**Calculated Debye temperature and formation energy for crystals that contain molybdenum**

Below are the Debye temperature and formation energy of 11 crystals that contain molybdenum. All values were calculated with PET-OMat-S using UPET.

| crystal | structure | elastic Debye temperature (K) | formation energy (eV/atom) |
|---|---|---|---|
| TaMo | Cmmm | 283 | -0.0950 |
| Nb3W2Mo2 | Fmm2 | 328 | -0.0214 |
| CuIrMo2 | Pmm2 | 362 | -0.0495 |
| PtIrRuMo3 | Amm2 | 374 | -0.1318 |
| Ta2Mo8Si3Ge3 | C2 | 431 | -0.2597 |
| NiMoP2 | P-3m1 | 543 | -0.5316 |
| V3MoC2 | P-3m1 | 564 | -0.4284 |
| Nb2MoSi6 | Immm | 645 | -0.4507 |
| ZrNb2MoN4 | Cm | 655 | -0.9187 |
| Zr2CrMo5N8 | P2/m | 690 | -0.6837 |
| CrMo3N4 | P2/m | 759 | -0.4876 |

None of the other crystals reaches the Debye temperature of CrMo3N4, which is 759 K, and none goes below that of TaMo, which is 283 K. As a rough rule here, the higher the Debye temperature, the lower the formation energy. Compare Nb2MoSi6 with NiMoP2. The Debye temperature is higher for Nb2MoSi6 (645 K against 543 K), but the formation energy of Nb2MoSi6 is higher (-0.4507 eV/atom against -0.5316 eV/atom). A further exception is CrMo3N4 compared with ZrNb2MoN4. Although the Debye temperature of CrMo3N4 is higher (759 K versus 655 K), its formation energy is higher (-0.4876 eV/atom versus -0.9187 eV/atom).